Computed with PBEsol (unnamed code): mean nearest-neighbour distance and electron mean free path at 300 K for 9 crystals that contain copper.

```
crystal   structure  mean nearest-neighbour distance (Å)  electron mean free path at 300 K (nm)
Al4Ni3Cu       Cmmm                                 2.49                                     18
CuSnSb       Pmn2_1                                 2.57                                      8
CuRh          P-3m1                                 2.57                                      7
CuAu2        I4/mmm                                 2.66                                     29
TiCu2Ag       I-4m2                                 2.67                                      4
Cu7Ge         Fm-3m                                 2.55                                     21
CuPt3        I4/mmm                                 2.72                                      5
AlCu2          Cmcm                                 2.53                                     19
NiCu3          Pmmm                                 2.48                                     31
```

- CuPt3 tops the table in mean nearest-neighbour distance with 2.72 Å, while NiCu3 sits at the bottom with 2.48 Å.
- Crystals with a larger mean nearest-neighbour distance mostly have a shorter electron mean free path at 300 K.
- An exception: CuAu2 has a larger mean nearest-neighbour distance than Al4Ni3Cu (2.66 Å, 2.49 Å), and still its electron mean free path at 300 K is longer (29 nm, 18 nm).